Calculated Young's modulus, longitudinal speed of sound, Poisson's ratio and Debye temperature for crystals of space group C2

This table holds calculated values of the Young's modulus, longitudinal speed of sound, Poisson's ratio and Debye temperature for 15 crystals of space group C2. The calculations were done in UPET at the PET-OMat-S level.

| crystal | Young's modulus (GPa) | longitudinal speed of sound (km/s) | Poisson's ratio | elastic Debye temperature (K) |
|---|---|---|---|---|
| TaNbN2 | 530.51 | 7.38 | 0.2335 | 644.8 |
| ZrTi2VSi6Ge2 | 233.33 | 7.16 | 0.2093 | 580.4 |
| Ta3Nb3C4N2 | 369.11 | 6.74 | 0.2761 | 541.9 |
| YScIn2N4 | 234.76 | 6.54 | 0.2536 | 526.7 |
| Ti4Al3Si4Ge | 162.66 | 6.99 | 0.2692 | 524.8 |
| VCoNi3Mo | 227.89 | 6.06 | 0.3225 | 454.4 |
| VCo2Ni2Mo | 218.21 | 6.05 | 0.3348 | 442.9 |
| Ta4As3P | 253.12 | 5.15 | 0.2669 | 372.9 |
| Nb2ZnCdO7 | 55.69 | 4.69 | 0.3799 | 280.3 |
| In2Cu2SeS3 | 63.38 | 4.36 | 0.3279 | 260.5 |
| ZnCuAgSnSe4 | 49.73 | 3.71 | 0.3356 | 209.5 |
| SiSn3S8 | 27.11 | 3.04 | 0.1706 | 206.5 |
| GeSnPb6C4 | 69.28 | 3.30 | 0.2934 | 204.4 |
| Ag3Au2Pt | 83.10 | 3.37 | 0.3898 | 186.2 |
| CoCu2SnTe4 | 42.70 | 3.26 | 0.3322 | 179.3 |

Crystals with a higher Debye temperature mostly have a higher longitudinal speed of sound as well, although this is a tendency rather than a strict rule. An exception appears with SiSn3S8 and Ag3Au2Pt. The longitudinal speed of sound of SiSn3S8 is lower (3.04 km/s, against 3.37 km/s for Ag3Au2Pt), even though SiSn3S8 has the higher Debye temperature (206.5 K, against 186.2 K). TaNbN2 has the highest Debye temperature of the table, 644.8 K. At the other end is CoCu2SnTe4, with 179.3 K.